**Volume per atom, formation energy and net spin moment per atom across crystals of space group R-3m**

We calculated the volume per atom, formation energy and net spin moment per atom of 11 crystals of space group R-3m. The method was PBE, and the runs were done in VASP. The mean atomic mass is given by the composition. The calculations do not produce it.

| crystal | volume per atom (Å³) | formation energy (eV/atom) | net moment per atom (μB) | mean atomic mass (u) |
|---|---|---|---|---|
| Ca2Cr15Ga2 | 13.8 | 0.35 | 0.00 | 53 |
| NiAu | 14.7 | 0.17 | 0.21 | 128 |
| LaNd | 35.5 | 0.01 | 2.07 | 142 |
| Mn6AgGe4 | 14.1 | 0.01 | 1.32 | 66 |
| V2Co7Mo4 | 12.4 | -0.06 | 0.00 | 69 |
| Y2Ga2Fe15 | 13.3 | -0.06 | 1.48 | 61 |
| Y2Al2Fe15 | 13.3 | -0.10 | 1.46 | 56 |
| La4VAl15 | 20.7 | -0.21 | 0.08 | 51 |
| Nb4V2ZnIr6 | 15.8 | -0.38 | 0.00 | 130 |
| Hf3V2N5 | 10.6 | -1.40 | 0.14 | 71 |
| BaMnO2 | 15.9 | -1.66 | 1.25 | 56 |

For these crystals, the formation energy and the net spin moment per atom show no clear link. In the table, Ca2Cr15Ga2 has the highest formation energy. That value is 0.35 eV/atom. At the other end sits BaMnO2, with -1.66 eV/atom.